### A comparison of elastic constant C12, maximum zone-centre phonon frequency without LO shift and density across crystals of space group I-4m2

The following table lists 9 crystals of space group I-4m2 together with their elastic constant C12, maximum zone-centre phonon frequency without LO shift and density, values that were obtained from PBEsol calculations carried out in Quantum ESPRESSO 7.5. Unlike the other columns, the mean atomic mass is not calculated but simply follows from the formula of each crystal.

| crystal | C12 (GPa) | mean atomic mass (u) | max. phonon at Γ, no LO shift (cm⁻¹) | density (g/cm³) |
|---|---|---|---|---|
| AlIn4Sb5 | 21.64 | 110 | 300 | 5.446 |
| ZnCd2Te3 | 25.32 | 112 | 175 | 5.800 |
| Al2BSb2As | 30.55 | 64 | 518 | 4.587 |
| Si9Sn | 32.03 | 37 | 492 | 2.901 |
| MgZn2SeS2 | 33.93 | 50 | 363 | 3.876 |
| Cd2HgSeS2 | 36.10 | 95 | 273 | 6.019 |
| In2BAsP2 | 48.79 | 63 | 577 | 5.020 |
| Al3PN2 | 62.38 | 23 | 647 | 2.939 |
| NbAlO4 | 121.33 | 31 | 697 | 4.455 |

Within this set, NbAlO4 has the highest elastic constant C12, at 121.33 GPa, whereas AlIn4Sb5 has the lowest elastic constant C12, at 21.64 GPa. Looking across the table, the mean atomic mass is mostly lower where the elastic constant C12 is higher, even if this does not hold for every pair of crystals. Cd2HgSeS2 runs against this tendency: its elastic constant C12 of 36.10 GPa is higher than that of Si9Sn (32.03 GPa), yet its mean atomic mass, 95 u, is higher than the 37 u found for Si9Sn.